# Table of effective electron mass and minimum direct gap for crystals that contain sodium

Calculations with PW91, performed in GPAW 26.7.0, yield the effective electron mass and minimum direct gap of the 7 crystals that contain sodium listed below. The structures used here are those obtained earlier by relaxation with PBE.

| crystal | structure | electron mass (mₑ) | minimum direct gap (eV) |
|---|---|---|---|
| Na4BrCl3 | I4/mmm | 0.38 | 4.7 |
| NaHf2BiO6 | P4mm | 0.97 | 2.8 |
| Na2HgO2 | I4/mmm | 0.55 | 1.9 |
| CsNa2S3 | Amm2 | 0.51 | 1.7 |
| Na4SeS | Amm2 | 0.23 | 1.4 |
| Na2SbH2I | Pm | 0.11 | 1.0 |
| Na2PtC2 | P-3m1 | 0.15 | 0.4 |

The effective electron mass and the minimum direct gap tend to rise together across the table. An exception is Na2HgO2 compared with Na4BrCl3. Although Na2HgO2 has the larger effective electron mass, 0.55 mₑ against 0.38 mₑ, its minimum direct gap of 1.9 eV is smaller than the 4.7 eV of Na4BrCl3. Of all crystals listed, Na4BrCl3 has the largest minimum direct gap (4.7 eV) and Na2PtC2 the smallest (0.4 eV).